For 9 crystals that contain oxygen, we calculated the Debye temperature, maximum zone-centre phonon frequency without LO shift and formation energy with MACE-MPA-0, using MACE, and gathered the results in the table.

```
crystal     structure  elastic Debye temperature (K)  max. phonon at Γ, no LO shift (cm⁻¹)  formation energy (eV/atom)
Cs2Rb2Br2O     I4/mmm                          124.9                                244.19                       -1.51
NaCu3O2          R-3m                          159.8                                628.97                       -0.73
PbGeO3            R32                          299.0                                637.98                       -1.34
CaRu2PbO6        Imm2                          358.6                                531.64                       -1.50
Ba2YTaO6       P4/mmm                          426.0                                771.27                       -3.18
Hf2TiNbO8        Cmmm                          495.2                                683.30                       -3.28
Sc3AlO          Pm-3m                          546.8                                425.88                       -1.52
Zr2HfSiO8        Cmm2                          598.9                                775.85                       -3.27
GeO2           rutile                          721.5                                775.31                       -1.78
```

No crystal in the table exceeds the Debye temperature of GeO2, at 721.5 K, and none falls below that of Cs2Rb2Br2O, at 124.9 K. Crystals with a higher Debye temperature tend to have a lower formation energy, though not in every case. Not every crystal fits. GeO2 has a Debye temperature of 721.5 K and Hf2TiNbO8 one of 495.2 K, so the Debye temperature of GeO2 is higher. Yet the formation energy of GeO2 is higher: -1.78 eV/atom against -3.28 eV/atom.